The table lists surface energy, maximum atomic spin moment and mean nearest-neighbour distance for 11 films that contain nickel. I calculated every value with PBE, running VASP.

| crystal | crystal structure | film | surface energy (J/m²) | max. spin moment of an atom (μB) | mean nearest-neighbour distance (Å) |
|---|---|---|---|---|---|
| Al3CoNi2(010) | Cmmm | 6.1 Å | 1.59 | 0.00 | 2.46 |
| NiPd(11-20) | R-3m | 8.1 Å | 1.67 | 0.92 | 2.52 |
| Al2CoNi(100) | I4/mmm | 8.1 Å | 1.72 | 0.22 | 2.44 |
| Ni5Pt(110) | Pmmm | 4.2 Å | 1.76 | 0.74 | 2.46 |
| Ni3Cu(100) | I4/mmm | 7.1 Å | 2.03 | 0.69 | 2.45 |
| Fe2CoNi3(100) | C2 | 6.1 Å | 2.03 | 2.85 | 2.45 |
| FeNiPt(100) | Imm2 | 4.0 Å | 2.07 | 3.09 | 2.47 |
| FeNi(101) | P4/mmm | 8.2 Å | 2.13 | 2.82 | 2.48 |
| FeNi2(110) | I4/mmm | 8.9 Å | 2.25 | 3.00 | 2.47 |
| FeCoNi(100) | Imm2 | 3.7 Å | 2.29 | 2.92 | 2.35 |
| FeCo2Ni2(110) | I4/mmm | 7.0 Å | 2.30 | 2.93 | 2.42 |

In terms of maximum atomic spin moment, the range runs from 0.00 μB for Al3CoNi2(010) up to 3.09 μB for FeNiPt(100). Broadly speaking, a crystal with a larger maximum atomic spin moment also has a higher surface energy, but the pattern is not strict. FeNiPt(100) and FeCoNi(100) go the other way. The maximum atomic spin moment is 3.09 μB for FeNiPt(100) and 2.92 μB for FeCoNi(100), so larger for FeNiPt(100), but the surface energy of FeNiPt(100) is lower, 2.07 J/m² against 2.29 J/m². Taking the 6 crystals that contain iron, the mean maximum atomic spin moment is 2.94 μB, against 0.51 μB for the rest.